This table summarizes density of states near the Fermi level and surface energy of 16 films that contain hafnium, as computed at the PBEsol level with GPAW 26.7.0.

| crystal | crystal structure | film | DOS within 0.2 eV of the Fermi level (states/eV per atom) | surface energy (J/m²) |
|---|---|---|---|---|
| ZrHf2MoPb2(001) | Immm | 22.7 Å | 0.54 | 0.67 |
| HfIn(010) | Pnma | 8.2 Å | 1.05 | 1.57 |
| HfPtGe2(100) | Pmn2_1 | 7.6 Å | 0.56 | 1.58 |
| HfCo(110) | CsCl type | 8.8 Å | 0.68 | 1.86 |
| HfNi(010) | Cmcm | 19.4 Å | 0.73 | 1.90 |
| Hf2Al3(100) | Fdd2 | 7.1 Å | 0.84 | 1.95 |
| HfC(001) | rock salt | 20.7 Å | 0.12 | 1.96 |
| Hf4ZnSn(010) | C2/m | 5.4 Å | 1.04 | 2.02 |
| HfTiSi4(001) | P2/c | 6.0 Å | 0.64 | 2.03 |
| HfNb2(11-20) | P-3m1 | 9.4 Å | 1.42 | 2.05 |
| HfTi2(11-20) | P-6m2 | 9.3 Å | 1.56 | 2.07 |
| Hf2VRh(110) | P4/mmm | 6.8 Å | 1.56 | 2.26 |
| HfTiSiC(100) | Pmn2_1 | 4.6 Å | 0.63 | 2.34 |
| Hf4CdPt(100) | C2/m | 22.6 Å | 0.96 | 2.71 |
| Zr2Hf3TiN6(100) | C2/m | 14.2 Å | 0.45 | 2.95 |
| Hf2NbN3(001) | Immm | 19.0 Å | 0.42 | 2.95 |

Within this table, surface energy gives little indication of density of states near the Fermi level. With a surface energy of 1.95 J/m², Hf2Al3(100) is close to HfC(001) (1.96 J/m²). Their densities of states near the Fermi level, however, are 0.84 states/eV per atom and 0.12 states/eV per atom.